Numerical results for crystals of space group P3m1: c-axis lattice thermal conductivity at 300 K, elastic constant C33 and Debye temperature

The table lists the calculated c-axis lattice thermal conductivity at 300 K, elastic constant C33 and Debye temperature of 12 crystals of space group P3m1. All values were obtained with PBEsol in Quantum ESPRESSO.

```
crystal	c-axis lattice thermal conductivity at 300 K (W/(m K))	C33 (GPa)	elastic Debye temperature (K)
B2PN	58	663	1239.6
AlBPN	128	393	905.5
Al2GaN3	79	425	774.4
Al2InN3	40	380	606.9
YScInN3	7	340	573.3
InAlN2	72	332	527.9
ZrSiC2	22	224	484.8
GaInN2	65	309	459.5
YAlN2	19	205	441.1
ZrGeC2	28	215	431.9
ScInN2	41	158	407.7
AlInP2	25	154	370.2
```

Ordering the crystals by Debye temperature shows that the elastic constant C33 is generally higher where the Debye temperature is higher. The tendency does not hold for AlBPN compared with Al2GaN3. Although the Debye temperature of AlBPN is higher, at 905.5 K against 774.4 K, its elastic constant C33 of 393 GPa is lower than the 425 GPa of Al2GaN3. The Debye temperature is highest for B2PN, at 1239.6 K, and lowest for AlInP2, at 370.2 K. The mean Debye temperature is 838.4 K among the 3 crystals that contain phosphorus and 523.1 K among the others.